## Point defects in crystals that contain zinc: substitution energy, distance to the site's neighbours, gap between filled and empty levels and change in volume per atom

The substitution energy, distance to the site's neighbours, gap between filled and empty levels and change in volume per atom of 8 point defects in crystals that contain zinc are shown below. They were computed with the unnamed code at the HSE06 level.

```
crystal	crystal structure	defect	substitution energy (eV)	mean distance to neighbours (Å)	gap between filled and empty levels (eV)	change in volume (%)
ZnAlNO	Pca2_1	C-doped, cell of 32 atoms	4.7	1.97	1.71	1.137
ZnCu2GeS4	I-42m	Si-doped, cell of 40 atoms	-0.9	2.15	1.83	-0.629
ZnS	P6_3mc	Be-doped, cell of 32 atoms	-0.2	2.17	3.45	-1.947
ZnAg2SiS4	Pc	O-doped, cell of 32 atoms	-1.6	2.32	2.89	-1.318
Cu2ZnSnSe4	I-4	Li-doped, cell of 32 atoms	-1.6	2.50	1.02	0.553
Mg2Zn2HgSe5	I-4m2	P-doped, cell of 50 atoms	3.5	2.51	0.00	-0.037
ZnCd5Se2S4	Cm	Br-doped, cell of 24 atoms	1.3	2.86	0.00	3.663
La2Zn2SbAsO2	P4mm	Cd-doped, cell of 32 atoms	0.3	2.87	0.99	1.065
```

The table shows a tendency. The larger the change in volume per atom, the smaller the gap between filled and empty levels, in most cases. C-doped ZnAlNO and P-doped Mg2Zn2HgSe5 are an exception. C-doped ZnAlNO has the larger change in volume per atom (1.137 % against −0.037 %). Yet its gap between filled and empty levels is larger, at 1.71 eV against 0.00 eV. Averaged over the 3 crystals that contain selenium, the gap between filled and empty levels is 0.34 eV. Averaged over the others, it is 2.17 eV.

Each defect is neutral. Its energy is given for atoms exchanged with the pure elements.